# Crystals of space group Imm2: Poisson's ratio, shear modulus and mean nearest-neighbour distance from calculations

What you see in the table are the Poisson's ratio, shear modulus and mean nearest-neighbour distance of 7 crystals of space group Imm2, calculated with PET-OMat-S using UPET. Keep in mind that a calculation of this kind cannot show whether each of these crystals can actually be made. Some of them exist only on paper.

| crystal | Poisson's ratio | shear modulus (GPa) | mean nearest-neighbour distance (Å) |
|---|---|---|---|
| Mg7SeS6 | 0.3425 | 18.78 | 2.4742 |
| GaInBN3 | 0.3330 | 71.40 | 1.8501 |
| HfTiNbN3 | 0.2986 | 124.63 | 2.1751 |
| HfVAsP | 0.2872 | 66.91 | 2.5238 |
| AlIn4As4P | 0.2712 | 28.76 | 2.5723 |
| Ge7Sn3 | 0.2248 | 32.62 | 2.5600 |
| Si5GeC4 | 0.1927 | 126.35 | 1.9531 |

The shear modulus spans from 18.78 GPa for Mg7SeS6 up to 126.35 GPa for Si5GeC4. The shear modulus and the mean nearest-neighbour distance mostly pull in opposite directions here. Where the shear modulus is higher, the mean nearest-neighbour distance is usually smaller. Not every pair fits. For Ge7Sn3 the shear modulus is 32.62 GPa and for Mg7SeS6 it is 18.78 GPa, so Ge7Sn3 is ahead there. Its mean nearest-neighbour distance, however, is larger: 2.5600 Å for Ge7Sn3, 2.4742 Å for Mg7SeS6.